**Band gaps of crystals of space group Pm that contain oxygen**

The band gaps shown here for 7 crystals of space group Pm that contain oxygen are calculated values. GPAW 26.7.0 was used, with PBE as the method. The mean atomic mass column is obtained from the formula alone, not from the calculations.

| crystal | band gap (eV) | mean atomic mass (u) |
|---|---|---|
| YGaH2O4 | 3.03 | 28 |
| TaNbP2O10 | 2.51 | 35 |
| MgCdCo2O4 | 0.00 | 40 |
| TaNbAs2O10 | 1.35 | 42 |
| Sr2VSbO6 | 0.00 | 44 |
| TaV2BiO10 | 0.15 | 47 |
| TaNbSb2O10 | 0.00 | 48 |

The band gap decreases at every step down the group in the series TaNbP2O10 2.51 eV, TaNbAs2O10 1.35 eV, TaNbSb2O10 0.00 eV. When the crystals are compared by mean atomic mass, those with the higher values are mostly found to have a smaller band gap. An exception is found for TaV2BiO10 and MgCdCo2O4: the mean atomic mass of TaV2BiO10 is higher (47 u against 40 u), yet its band gap is larger (0.15 eV against 0.00 eV).